## Calculated mean nearest-neighbour distance, bulk modulus and density of crystals that contain lanthanum

Using PBE as implemented in VASP 6.6.1, the mean nearest-neighbour distance, bulk modulus and density were computed for 6 crystals that contain lanthanum. The table summarizes these values.

```
crystal	mean nearest-neighbour distance (Å)	bulk modulus (GPa)	density (g/cm³)
LaScSb2O6 (R3m)	2.05	64	4.72
Ba2LaNbO6 (Fm-3m)	2.26	123	6.00
LaSb2As3 (P-6m2)	2.96	60	6.26
La4AsN3 (Pm-3m)	2.79	94	6.41
LaAg (CsCl type)	3.32	51	7.29
LaBi (rock salt)	3.33	48	7.84
```

Of all the entries, LaScSb2O6 shows the smallest mean nearest-neighbour distance and LaBi the largest, with values of 2.05 Å and 3.33 Å respectively. Crystals with a higher density tend to have a larger mean nearest-neighbour distance as well, although the relation is not strict. The comparison of La4AsN3 with LaSb2As3 runs against this pattern. Although La4AsN3 has a higher density (6.41 g/cm³ versus 6.26 g/cm³), its mean nearest-neighbour distance of 2.79 Å is smaller than that of LaSb2As3 (2.96 Å).